Below are calculated values for 16 crystals of space group P-4m2 that contain oxygen. The table gives the band gaps, computed with PBE in VASP. Relaxation of the structures was done earlier, with PBEsol. The mean atomic mass is not a result of the calculations. It follows from the formula.

| crystal | mean atomic mass (u) | band gap (eV) |
|---|---|---|
| NbBiO4 | 61.0 | 0.587 |
| HfSnO4 | 60.2 | 1.951 |
| HfNbO4 | 55.9 | 0.000 |
| YTaO4 | 55.6 | 2.385 |
| ZrHfO4 | 55.6 | 4.300 |
| HfVO4 | 48.9 | 0.000 |
| TiTaO4 | 48.8 | 0.000 |
| Zr2HfNbO8 | 48.5 | 0.000 |
| HfTiO4 | 48.4 | 2.413 |
| Zr3HfO8 | 48.3 | 4.144 |
| Y2Ti2S3O3 | 41.8 | 0.000 |
| ZrNbO4 | 41.4 | 0.000 |
| YNbO4 | 41.0 | 1.702 |
| ZrTiO4 | 33.8 | 2.421 |
| ScNbO4 | 33.6 | 1.877 |
| NbAlO4 | 30.6 | 2.268 |

Here the band gap and the mean atomic mass seem unrelated. Neither tracks the other in a clear way. With almost equal band gaps (2.413 eV and 2.421 eV), HfTiO4 and ZrTiO4 still differ clearly in mean atomic mass: 48.4 u against 33.8 u.